Crystals that contain copper: degree of spin polarisation near the Fermi level and density of states near the Fermi level

We report the degree of spin polarisation near the Fermi level and density of states near the Fermi level of 6 crystals that contain copper, calculated at the vdW-DF level with SIESTA 5.4.2. Geometry relaxation had been carried out with PBE before these calculations. Mean atomic masses follow directly from the chemical formulae and were not computed.

```json
[
  {"crystal": "FeCuP", "structure": "P-62m", "degree of spin polarisation (%)": 1, "DOS within 0.2 eV of the Fermi level (states/eV per atom)": 0.52, "mean atomic mass (u)": 50.12},
  {"crystal": "Ti4CuPd", "structure": "P4/mmm", "degree of spin polarisation (%)": 2, "DOS within 0.2 eV of the Fermi level (states/eV per atom)": 1.62, "mean atomic mass (u)": 60.24},
  {"crystal": "HfCdCu2O4", "structure": "P-3m1", "degree of spin polarisation (%)": 1, "DOS within 0.2 eV of the Fermi level (states/eV per atom)": 0.43, "mean atomic mass (u)": 60.25},
  {"crystal": "CoCu", "structure": "WC type", "degree of spin polarisation (%)": 67, "DOS within 0.2 eV of the Fermi level (states/eV per atom)": 0.99, "mean atomic mass (u)": 61.24},
  {"crystal": "Co4CuPd", "structure": "P4/mmm", "degree of spin polarisation (%)": 79, "DOS within 0.2 eV of the Fermi level (states/eV per atom)": 1.47, "mean atomic mass (u)": 67.62},
  {"crystal": "TiCuBi", "structure": "P6_3/mmc", "degree of spin polarisation (%)": 22, "DOS within 0.2 eV of the Fermi level (states/eV per atom)": 0.80, "mean atomic mass (u)": 106.80}
]
```

In general, mean atomic mass and degree of spin polarisation near the Fermi level rise together in this set. For HfCdCu2O4 and Ti4CuPd, the trend is reversed: 60.25 u against 60.24 u in mean atomic mass, but 1 % against 2 % in degree of spin polarisation near the Fermi level, so the degree of spin polarisation near the Fermi level of HfCdCu2O4 is lower. The mean atomic mass barely separates Ti4CuPd (60.24 u) from CoCu (61.24 u), whereas the degree of spin polarisation near the Fermi level does (2 % versus 67 %).